# Results for crystals of three elements: density of states near the Fermi level and mean nearest-neighbour distance

The density of states near the Fermi level and mean nearest-neighbour distance of 18 crystals of three elements follow, all computed in GPAW with PBEsol.

```
crystal,DOS within 0.2 eV of the Fermi level (states/eV per atom),mean nearest-neighbour distance (Å)
TiWO5 (Amm2),0.09,1.876
TiVC2 (P-4m2),0.49,1.958
Si3Ge3C2 (P3m1),0.28,2.096
TiWN2 (P4/mmm),0.50,2.121
Zr2TiC3 (I4/mmm),0.14,2.216
CoPdB (Fmmm),0.86,2.223
Co2NiCu2 (Immm),0.93,2.454
Co6WMo (P-6m2),0.80,2.469
Al2CuPd (P-3m1),0.44,2.510
In2PF (P4/nmm),0.21,2.530
CaCd2S3 (Cmmm),0.18,2.583
CoAuSn2 (P-3m1),0.55,2.605
Ga5GeSn2 (P3m1),0.44,2.623
Ta6GeSn (Pm-3),1.14,2.651
SrPd2Ge2 (I4/mmm),0.55,2.678
TiAl2W (P4/mmm),0.67,2.734
InAgSi (I4mm),0.41,2.840
Na6SiTe (Pmmm),0.27,2.902
```

Of all entries, TiWO5 shows the smallest mean nearest-neighbour distance, 1.876 Å, and Na6SiTe the largest mean nearest-neighbour distance, 2.902 Å. In this set, densities of states near the Fermi level do not follow mean nearest-neighbour distances in any clear way. The mean nearest-neighbour distance hardly separates Ta6GeSn (2.651 Å) from SrPd2Ge2 (2.678 Å), yet the density of states near the Fermi level does: 1.14 states/eV per atom for the first, 0.55 states/eV per atom for the second.